**Computed volume per atom, band gap and maximum zone-centre phonon frequency without LO shift for crystals of four elements**

Using PBEsol in the unnamed code, we calculated the volume per atom, band gap and maximum zone-centre phonon frequency without LO shift of 8 crystals of four elements, and the results are listed below.

| crystal | structure | volume per atom (Å³) | band gap (eV) | max. phonon at Γ, no LO shift (cm⁻¹) |
|---|---|---|---|---|
| Mg2GeSnSe6 | R3 | 23.2 | 0.0 | 256.86 |
| AlGa2AsP2 | Imm2 | 21.0 | 1.4 | 426.76 |
| LiScAuSn | F-43m | 18.1 | 0.0 | 340.38 |
| TiNbAl5W | P4/mmm | 15.6 | 0.0 | 340.30 |
| TaSi3Ge2C2 | P3m1 | 15.5 | 0.0 | 760.92 |
| TaAlMoC | P6_3mc | 13.6 | 0.0 | 667.28 |
| Ba2HfTiO6 | Pmm2 | 13.6 | 2.4 | 711.99 |
| TiVWSi6 | P2 | 13.2 | 0.0 | 438.15 |

Of all entries, TaSi3Ge2C2 has the highest maximum zone-centre phonon frequency without LO shift at 760.92 cm⁻¹, and Mg2GeSnSe6 has the lowest maximum zone-centre phonon frequency without LO shift at 256.86 cm⁻¹. In most cases, the crystals with a higher maximum zone-centre phonon frequency without LO shift show a smaller volume per atom.

Exceptions exist. For TaSi3Ge2C2, the maximum zone-centre phonon frequency without LO shift is 760.92 cm⁻¹ and the volume per atom 15.5 Å³, for TiVWSi6 they are 438.15 cm⁻¹ and 13.2 Å³, so the maximum zone-centre phonon frequency without LO shift of TaSi3Ge2C2 is higher while its volume per atom is larger. A further exception is AlGa2AsP2 compared with TiNbAl5W. Its maximum zone-centre phonon frequency without LO shift is higher, 426.76 cm⁻¹ against 340.30 cm⁻¹, but its volume per atom of 21.0 Å³ is larger than the 15.6 Å³ of TiNbAl5W.